This memo covers 7 crystals of three elements. For each, shear modulus and elastic constant C11 were calculated with PET-MAD-S 1.6, using UPET 0.3.1.

```
crystal  structure  shear modulus (GPa)  C11 (GPa)
HfGeO4      I4_1/a                103.3        440
GaInS3         R-3                 27.5        141
ReWO6       P4/mmm                125.8        622
InBP2         P3m1                 48.3        136
Ta2AsP       P-6m2                105.1        241
Sc4AlN5       I4/m                166.0        421
ScGaO3          R3                 83.1        349
```

Sc4AlN5 has the highest shear modulus in the table, at 166.0 GPa. GaInS3 has the lowest, at 27.5 GPa. In most cases, a higher shear modulus goes with a higher elastic constant C11. An exception: InBP2 has a higher shear modulus than GaInS3 (48.3 GPa, 27.5 GPa), but a lower elastic constant C11 (136 GPa, 141 GPa). HfGeO4 (103.3 GPa) and Ta2AsP (105.1 GPa) are close in shear modulus. Their elastic constant C11 values, 440 GPa and 241 GPa, are well apart.